The mean nearest-neighbour distance, density and maximum zone-centre phonon frequency without LO shift listed here for 14 crystals of space group I4/mmm are calculated values. We obtained them with PET-OMAD-S in UPET.

```
crystal    mean nearest-neighbour distance (Å)  density (g/cm³)  max. phonon at Γ, no LO shift (cm⁻¹)
CaC2                                     1.687             2.30                               1856.03
Zr4P4C                                   2.439             3.92                                402.32
Cs2Mg5Sn3                                3.126             4.02                                260.07
YAl2GaN4                                 2.036             5.32                                729.83
Ti2NbN3                                  2.100             6.56                                593.30
Ba2SnO4                                  2.225             6.66                                591.86
CaPd2Ge2                                 2.641             7.20                                240.87
YRu2P2                                   2.477             7.70                                449.71
ZrAg2                                    2.866             9.30                                196.74
Hg5Te3S2                                 2.781             9.77                                200.45
ZrPd2                                    2.790            10.05                                178.71
CdAg2                                    2.833            10.31                                137.55
Hf2Cu                                    2.809            12.82                                155.15
Nb2W3                                    2.755            14.96                                235.44
```

The largest mean nearest-neighbour distance here is that of Cs2Mg5Sn3, 3.126 Å, and the smallest is that of CaC2, 1.687 Å. As a rule, the mean nearest-neighbour distance is smaller where the maximum zone-centre phonon frequency without LO shift is higher. This is a tendency, not a strict law. Compare Cs2Mg5Sn3 with ZrPd2. Although Cs2Mg5Sn3 has the higher maximum zone-centre phonon frequency without LO shift (260.07 cm⁻¹, against 178.71 cm⁻¹), its mean nearest-neighbour distance of 3.126 Å is larger than the 2.790 Å of ZrPd2.